The density, volume per atom and net spin moment per atom given here for 14 crystals that contain manganese came from PBEsol calculations run in VASP.

```
crystal,density (g/cm³),volume per atom (Å³),net moment per atom (μB)
MnN (I4/mmm),6.7,8.5,0.00
MnRuO4 (Pmmm),6.2,9.7,0.01
MnAl5Co2NiPt (Pm),7.7,12.1,0.09
Mn2GaB2 (Cmmm),7.5,8.9,0.15
Mn2CrO4 (C2/c),5.1,10.5,0.29
Mg3MnZnCdO6 (Cm),4.4,12.7,0.41
MnMo2B2 (P4/mbm),8.6,10.4,0.42
TiMnO4 (Cmmm),4.7,9.8,0.50
Mn3Co2NiPb6 (Cmmm),11.7,18.8,0.53
Mn3GeC (Pm-3m),7.9,10.5,0.55
MnPbO3 (R3c),9.2,11.2,0.60
TiMnCu2S4 (I-42m),4.0,18.5,0.62
MnPd2Ge (Heusler),9.9,14.3,1.01
Mn3CdGe2 (P6/mmm),7.4,15.8,1.15
```

A larger net spin moment per atom tended to go with a larger volume per atom in this table. Not every pair followed it. TiMnO4 had a larger net spin moment per atom than MnAl5Co2NiPt (0.50 μB against 0.09 μB), but a volume per atom of 9.8 Å³, which was smaller than the 12.1 Å³ of MnAl5Co2NiPt.